This table gives calculated minimum direct gaps for 6 crystals that contain hafnium. The method is r2SCAN, and the calculations were done in VASP. Before these calculations, the structures had been relaxed with r2SCAN+rVV10. The mean atomic mass is given for reference. It is derived from the formula, not computed.

| crystal | structure | minimum direct gap (eV) | mean atomic mass (u) |
|---|---|---|---|
| HfTi2GeO8 | Pmm2 | 2.8 | 40 |
| HfS2 | R-3m | 2.2 | 81 |
| Hf2TiS6 | P-31m | 1.3 | 66 |
| HfPtS4 | P2/m | 1.2 | 84 |
| HfTeSe | P6_3mc | 0.9 | 128 |
| HfPtSe4 | C2/m | 0.7 | 115 |

Crystals with a larger minimum direct gap tend to have a lower mean atomic mass. Not every crystal fits. HfS2 has the larger minimum direct gap (2.2 eV, against 1.3 eV for Hf2TiS6) but the higher mean atomic mass (81 u, against 66 u). Among these crystals, HfTi2GeO8 has the largest minimum direct gap (2.8 eV) and HfPtSe4 the smallest minimum direct gap (0.7 eV).